For 11 point defects in crystals that contain zirconium we calculated the density of states near the Fermi level and defect formation energy with PBE in VASP, and the table collects the results.

```
crystal,crystal structure,defect,DOS within 0.4 eV of the Fermi level (states/eV per atom),defect formation energy (eV)
Zr2CS,P6_3/mmc,"S interstitial, cell of 33 atoms",0.258,5.1
Zr3Hf2N5,R-3m,"Hf vacancy, cell of 29 atoms",0.265,2.3
ZrN,I4/mmm,"H interstitial, −3% biaxial strain in the (001) plane, cell of 33 atoms",0.297,1.7
ZrSi,Pnma,"Si interstitial, cell of 33 atoms",0.364,5.9
ZrHf2TiN4,Pmm2,"N vacancy (site 1 of 4), cell of 31 atoms",0.380,3.4
ZrTiN2,Pmmn,"N vacancy (next to 2 Ti and 4 Zr), cell of 31 atoms",0.410,3.0
MgZrCu2C2,P4/mmm,"Mg-on-Zr antisite, cell of 24 atoms",0.435,2.2
ZrAl3,I4/mmm,"Al vacancy (site 2 of 2), cell of 35 atoms",0.459,2.4
Zr4ZnGeC2,P-6m2,"C vacancy, cell of 31 atoms",0.556,2.8
ZrMo2,cubic Laves,"Zr vacancy, cell of 23 atoms",0.860,5.3
Zr4Hf3Sn,Pmm2,"Hf-on-Zr antisite (next to 5 Hf, 1 Sn and 6 Zr), cell of 32 atoms",1.038,0.0
```

Of all the crystals here, the Hf-on-Zr antisite in Zr4Hf3Sn has the highest density of states near the Fermi level, at 1.038 states/eV per atom, and the S interstitial in Zr2CS has the lowest, at 0.258 states/eV per atom. If you look for a relation between the defect formation energy and the density of states near the Fermi level here, you won't find a clear one. The 4 crystals that contain nitrogen have a mean density of states near the Fermi level of 0.338 states/eV per atom. For the rest, the mean is 0.567 states/eV per atom. All defects here are neutral. Their energies assume that atoms are exchanged with the pure elements.